### Crystals of space group P-4m2: elastic constant C33, heat capacity at 300 K and estimated Vickers hardness

Listed: elastic constant C33, heat capacity at 300 K and estimated Vickers hardness of 15 crystals of space group P-4m2, computed with PBEsol in VASP.

\begin{tabular}{lrrr}
\hline
crystal & C33 (GPa) & isobaric heat capacity at 300 K (J/(K·mol of atoms)) & estimated Vickers hardness (GPa) \\
\hline
Ga3InSb4 & 73.5 & 24.02 & 3.90 \\
AlIn3Sb4 & 62.9 & 23.93 & 3.31 \\
GaIn3As4 & 84.4 & 23.77 & 4.31 \\
AlIn3As4 & 81.6 & 23.47 & 4.32 \\
AlInAs2 & 89.6 & 23.04 & 4.85 \\
SiGe2Sn & 104.3 & 22.85 & 6.04 \\
SiGe3 & 125.8 & 22.43 & 8.06 \\
InBAs2 & 155.0 & 21.90 & 6.51 \\
Si3Sn & 122.5 & 21.35 & 7.03 \\
SiGe2C & 205.5 & 20.09 & 11.42 \\
Si7C & 183.2 & 19.36 & 9.95 \\
GaIn3N4 & 195.7 & 19.31 & 9.26 \\
Al2PN & 160.9 & 19.03 & 8.96 \\
GaInN2 & 220.0 & 18.88 & 11.16 \\
AlBP2 & 238.0 & 18.60 & 11.26 \\
\hline
\end{tabular}

Where the elastic constant C33 is higher, the estimated Vickers hardness is usually higher as well. Compare GaIn3As4 (elastic constant C33 84.4 GPa, estimated Vickers hardness 4.31 GPa) with AlIn3As4 (elastic constant C33 81.6 GPa, estimated Vickers hardness 4.32 GPa). GaIn3As4 has the higher elastic constant C33, yet the lower estimated Vickers hardness. Of all entries, AlBP2 has the highest elastic constant C33 (238.0 GPa) and AlIn3Sb4 the lowest (62.9 GPa).